## A comparison of surface energy and mean nearest-neighbour distance across films with (110) faces that contain tellurium

For 14 films with (110) faces that contain tellurium, the surface energy and mean nearest-neighbour distance were calculated with PET-MAD-S 1.6, using UPET 0.3.1, and the results are collected in the following table.

```
crystal          crystal structure    film  surface energy (J/m²)  mean nearest-neighbour distance (Å)
Pb4TeSe2S(110)                P4mm   6.1 Å                   0.13                               2.7825
GeBiTe2(110)                  P2/m   9.2 Å                   0.15                               2.9030
GeSnTe2(110)                P4/mmm  15.3 Å                   0.20                               2.9523
Sn4PbTe4Se(110)               I4mm   9.6 Å                   0.24                               2.9613
Pb2TeSe(110)                  P4mm   9.5 Å                   0.24                               2.9614
PtSnTe4(110)                  Imma   8.5 Å                   0.31                               2.6963
ZnTe(110)              zinc blende   6.4 Å                   0.38                               2.5981
PtReTe2S2(110)                Imm2   5.1 Å                   0.44                               2.3992
SiTe2(110)                   I-42d   6.7 Å                   0.44                               2.4140
CuTe(110)                rock salt   7.6 Å                   0.46                               2.6150
Sc5GeTe4(110)                 I4/m  12.9 Å                   0.55                               2.7629
BaTe(110)                rock salt   9.8 Å                   0.57                               3.3856
Ga2GeTe(110)                 I-42d   8.4 Å                   0.62                               2.4990
CaTe(110)                rock salt  20.0 Å                   0.70                               3.1401
```

BaTe(110) stands at the upper end of the range, with a mean nearest-neighbour distance of 3.3856 Å, and PtReTe2S2(110) at the lower end, with 2.3992 Å. Within this set of crystals, the surface energy does not appear to depend on the mean nearest-neighbour distance in any systematic way. Pb4TeSe2S(110) and Sc5GeTe4(110) have nearly the same mean nearest-neighbour distance, 2.7825 Å and 2.7629 Å, yet clearly different values of surface energy, 0.13 J/m² and 0.55 J/m².